Crystals of two elements: minimum direct gaps

The table lists the minimum direct gaps of 6 crystals of two elements, calculated with PBEsol+D3(BJ) in VASP 6.6.1. The calculations used structures that had previously been relaxed with PBE. The column for mean atomic mass is derived from the formula, not from the calculations.

```
crystal              minimum direct gap (eV)  mean atomic mass (u)
Si3N4 (P6_3/m)                         4.308                    20
Ga2O3 (Cmcm)                           1.185                    37
Ga2O3 (R-3c)                           2.567                    37
ZnS (wurtzite)                         1.956                    49
Rb2Se5 (P2_12_12_1)                    1.051                    81
CdTe (wurtzite)                        0.500                   120
```

- The minimum direct gap is largest for Si3N4 and smallest for CdTe.
- There is a tendency for the minimum direct gap to be smaller where the mean atomic mass is higher.
- A departure from this pattern appears for ZnS and Ga2O3 (Cmcm). The mean atomic mass is higher for ZnS (49 u) than for Ga2O3 (Cmcm) (37 u), yet the minimum direct gap is larger for ZnS (1.956 eV) than for Ga2O3 (Cmcm) (1.185 eV).